## Table of formation energy and band gap for crystals of space group C2/m that contain oxygen

For each of 10 crystals of space group C2/m that contain oxygen, the table gives the formation energy and band gap as calculated with PBEsol in GPAW 26.7.0.

| crystal | formation energy (eV/atom) | band gap (eV) |
|---|---|---|
| Ba2CaB2O6 | −2.91 | 4.13 |
| Ba2TaBiO6 | −2.59 | 2.33 |
| ZrSiGe2O8 | −2.35 | 2.21 |
| BaHfAg2O4 | −1.98 | 2.02 |
| ZrWN2O2 | −1.73 | 1.09 |
| MgZn2CdSn2O8 | −1.61 | 0.50 |
| AlFeSb2O6 | −1.52 | 0.00 |
| AlIn2Cu3O6 | −1.42 | 0.77 |
| Na2CoNiO4 | −1.26 | 0.00 |
| CrCo2CuO4 | −0.86 | 0.00 |

The mean band gap is 2.83 eV for the 3 crystals that contain barium and 0.65 eV for all other crystals in the table. Where the formation energy is higher, the band gap is mostly smaller. Against this trend, AlIn2Cu3O6 has a band gap of 0.77 eV, which is larger than the 0.50 eV of MgZn2CdSn2O8, although its formation energy of −1.42 eV/atom is higher than the −1.61 eV/atom of MgZn2CdSn2O8.